**Computed band gap, lattice parameter b and density of crystals of space group Pm that contain selenium**

In CP2K 2026.2, we ran PBE calculations on 14 crystals of space group Pm that contain selenium. The table holds the resulting band gap, lattice parameter b and density.

```
crystal       band gap (eV)  b (Å)  density (g/cm³)
Cd8Te3Se2S3            0.34   4.45             5.13
Zn2Cd2Se3S             0.81   4.16             5.03
Sb2As2Te5Se            0.37   4.19             5.85
Cd8Te5Se3              0.23   4.59             5.41
Cd2Hg2Se3S             0.00   4.36             6.31
TaNb3Se6               0.00   3.45             7.51
Cd4Se3S                0.58   4.34             5.15
Hg8Te3Se2S3            0.00   4.48             7.32
BiSb3Te4Se2            0.42   4.28             6.13
Sc2Sb2Te5Se            0.82   4.21             5.50
Cd2Hg2TeSeS2           0.00   4.39             6.19
Zr3HfSe8               0.66   3.94             6.27
Zn4Se3S                1.24   4.00             4.83
Zn8Te3Se2S3            0.79   4.12             4.90
```

Look at the series Zn8Te3Se2S3 0.79 eV, Cd8Te3Se2S3 0.34 eV, Hg8Te3Se2S3 0.00 eV. One element goes down its group from left to right, and the band gap decreases every time. On the whole, the band gap falls as the density rises: where the density is higher, the band gap is mostly smaller. Not every pair fits. Take Zr3HfSe8 (density 6.27 g/cm³, band gap 0.66 eV) and Cd8Te5Se3 (density 5.41 g/cm³, band gap 0.23 eV): Zr3HfSe8 has the higher density, yet its band gap is larger. If you split the table into the 3 crystals that contain zinc and the rest, the mean band gap is 0.95 eV for the first group and 0.31 eV for the second. Compare Cd8Te5Se3 and Sc2Sb2Te5Se. Their density is almost equal, at 5.41 g/cm³ and 5.50 g/cm³, while the band gap is 0.23 eV for Cd8Te5Se3 and 0.82 eV for Sc2Sb2Te5Se. The volumes here come from PBE, which usually places them slightly above measured values. The densities are therefore slightly too low.